The table lists the ionisation energy, minimum direct gap and mean nearest-neighbour distance of 6 films that contain sulfur, calculated with r2SCAN in VASP.

```json
[
  {"crystal": "BeS(10-10)", "crystal structure": "wurtzite", "film": "11.8 Å", "ionisation energy (eV)": 6.64, "minimum direct gap (eV)": 4.64, "mean nearest-neighbour distance (Å)": 2.056},
  {"crystal": "Na3SbS4(001)", "crystal structure": "I-43m", "film": "7.1 Å", "ionisation energy (eV)": 6.69, "minimum direct gap (eV)": 2.71, "mean nearest-neighbour distance (Å)": 2.545},
  {"crystal": "InAgS2(110)", "crystal structure": "I-42d", "film": "4.2 Å", "ionisation energy (eV)": 6.34, "minimum direct gap (eV)": 2.55, "mean nearest-neighbour distance (Å)": 2.419},
  {"crystal": "Cd3SeS2(100)", "crystal structure": "Imm2", "film": "8.4 Å", "ionisation energy (eV)": 6.16, "minimum direct gap (eV)": 1.99, "mean nearest-neighbour distance (Å)": 2.512},
  {"crystal": "Cu2S(001)", "crystal structure": "P4_32_12", "film": "5.2 Å", "ionisation energy (eV)": 4.64, "minimum direct gap (eV)": 1.92, "mean nearest-neighbour distance (Å)": 2.174},
  {"crystal": "MgS(10-10)", "crystal structure": "P6_3mc", "film": "10.4 Å", "ionisation energy (eV)": 4.46, "minimum direct gap (eV)": 0.88, "mean nearest-neighbour distance (Å)": 2.362}
]
```

Crystals with a larger minimum direct gap tend to have a higher ionisation energy as well, though not without exception. BeS(10-10) and Na3SbS4(001) depart from this pattern. The minimum direct gap is larger for BeS(10-10) (4.64 eV) than for Na3SbS4(001) (2.71 eV), yet the ionisation energy of BeS(10-10), at 6.64 eV, is lower than the 6.69 eV found for Na3SbS4(001). The highest ionisation energy in the table belongs to Na3SbS4(001), the lowest ionisation energy to MgS(10-10).